The following table gives distance to the site's neighbours, density of states near the Fermi level, substitution energy and change in volume per atom for 7 silver-doped crystals. The values were obtained with LDA, as implemented in the unnamed plane-wave code.

```
crystal,crystal structure,defect,mean distance to neighbours (Å),DOS within 0.4 eV of the Fermi level (states/eV per atom),substitution energy (eV),change in volume (%)
Na2Au,I4/mcm,"Ag-doped, cell of 24 atoms",3.33,0.28,0.4,-2.7
MgSc4Al2Cd,R-3m,"Ag-doped, cell of 32 atoms",2.89,0.73,-0.2,-0.4
AuSb2,Pa-3,"Ag-doped, cell of 24 atoms",2.75,0.40,0.5,0.0
MnFeNiPt,P4mm,"Ag-doped, cell of 32 atoms",2.63,1.00,0.7,1.4
AlCu,C2/m,"Ag-doped, cell of 30 atoms",2.62,0.18,0.6,1.8
Co3Pd,Pmm2,"Ag-doped, cell of 32 atoms",2.55,0.95,1.0,0.4
TiCoNiSi6,I4mm,"Ag-doped, cell of 36 atoms",2.48,0.30,3.0,2.1
```

Ag-doped TiCoNiSi6 shows the highest substitution energy in the table, 3.0 eV, while Ag-doped MgSc4Al2Cd shows the lowest, −0.2 eV. Crystals with a larger distance to the site's neighbours mostly have a lower substitution energy. The tendency fails for Ag-doped Na2Au and Ag-doped MgSc4Al2Cd. Although Ag-doped Na2Au has the larger distance to the site's neighbours, 3.33 Å against 2.89 Å, its substitution energy of 0.4 eV is higher than the −0.2 eV of Ag-doped MgSc4Al2Cd. Defect energies are for neutral defects, with atoms exchanged against the pure elements.